Sheets that contain antimony: ionisation energy, band gap and electron affinity

The table below lists ionisation energy, band gap and electron affinity for 6 sheets that contain antimony. All values were calculated at the PBEsol+D3(BJ) level with GPAW. The crystal structures had been relaxed with PBEsol before these calculations.

```json
[
  {"crystal": "Sb2Se3", "ionisation energy (eV)": 5.5, "band gap (eV)": 0.86, "electron affinity (eV)": 4.6},
  {"crystal": "BiSb3Se6", "ionisation energy (eV)": 5.3, "band gap (eV)": 0.57, "electron affinity (eV)": 4.8},
  {"crystal": "Sb2S3", "ionisation energy (eV)": 6.0, "band gap (eV)": 1.28, "electron affinity (eV)": 4.7},
  {"crystal": "BiSb3TeSe5", "ionisation energy (eV)": 5.3, "band gap (eV)": 0.58, "electron affinity (eV)": 4.7},
  {"crystal": "Sb4Se5S", "ionisation energy (eV)": 5.6, "band gap (eV)": 0.97, "electron affinity (eV)": 4.6},
  {"crystal": "BiSb3Te6", "ionisation energy (eV)": 4.9, "band gap (eV)": 0.79, "electron affinity (eV)": 4.1}
]
```

The band gap and the ionisation energy broadly rise together: a larger band gap usually comes with a higher ionisation energy. A counterexample is BiSb3Te6 against BiSb3Se6: its band gap is larger (0.79 eV against 0.57 eV), but its ionisation energy of 4.9 eV is lower than the 5.3 eV of BiSb3Se6. Of the crystals listed, Sb2S3 has the highest ionisation energy, at 6.0 eV, and BiSb3Te6 the lowest, at 4.9 eV.